For 6 crystals that contain mercury, the table reports the mean nearest-neighbour distance and reflectance at 589 nm. These are calculated values: VASP was used with r2SCAN+rVV10 throughout. Please keep in mind that the mean atomic mass follows from the formula alone and did not come out of the calculations.

| crystal | structure | mean nearest-neighbour distance (Å) | reflectance at 589 nm (%) | mean atomic mass (u) |
|---|---|---|---|---|
| HgGeSe | P3m1 | 2.7483 | 48.24 | 117 |
| HgS | rock salt | 2.7515 | 34.31 | 116 |
| CdHg3S4 | Pm-3m | 2.7449 | 32.10 | 105 |
| CdHgS2 | P4/mmm | 2.7346 | 29.77 | 94 |
| CuAgHgSiSe4 | I-4 | 2.3994 | 27.51 | 89 |
| Cd3HgS4 | Pm-3m | 2.7292 | 27.59 | 83 |

As a general tendency, the mean atomic mass is higher where the reflectance at 589 nm is higher. Cd3HgS4 and CuAgHgSiSe4 go against this tendency. The reflectance at 589 nm of Cd3HgS4 (27.59 %) is higher than that of CuAgHgSiSe4 (27.51 %), yet its mean atomic mass (83 u) is lower than the mean atomic mass of CuAgHgSiSe4 (89 u). The reflectance at 589 nm ranges from 27.51 % for CuAgHgSiSe4 to 48.24 % for HgGeSe.